Using GPAW 26.7.0 with PW91, we computed the minimum direct gaps for a set of 12 crystals that contain titanium, listed in the table that follows. The geometries used here come from an earlier relaxation with r2SCAN. The mean atomic mass in the table is not a calculated result but follows directly from each formula.

| crystal | structure | minimum direct gap (eV) | mean atomic mass (u) |
|---|---|---|---|
| Hf2TiPb3O9 | Pm | 2.729 | 78.03 |
| TiSn2Pb3O9 | Pm | 2.039 | 70.06 |
| TiO2 | rutile | 1.884 | 26.62 |
| Zr2TiPb3O9 | Pm | 2.804 | 66.39 |
| TiO2 | P6_222 | 3.509 | 26.62 |
| Ti2SnPb3O9 | Cmmm | 2.396 | 65.34 |
| Zr2TiPb3O9 | Cmmm | 2.547 | 66.39 |
| TiTeH2O6 | R-3 | 2.412 | 27.35 |
| ZrTi2Pb3O9 | Cmmm | 2.127 | 63.50 |
| PbTiO3 | I4/m | 2.226 | 60.61 |
| Mg4TiSnO8 | F-43m | 3.095 | 27.98 |
| HfTi2Pb3O9 | Cmmm | 2.138 | 69.32 |

Sorting by mean atomic mass leaves the minimum direct gap without a clear pattern. Among these crystals, TiO2 (P6_222) has the largest minimum direct gap, at 3.509 eV, while TiO2 (rutile) has the smallest minimum direct gap, at 1.884 eV.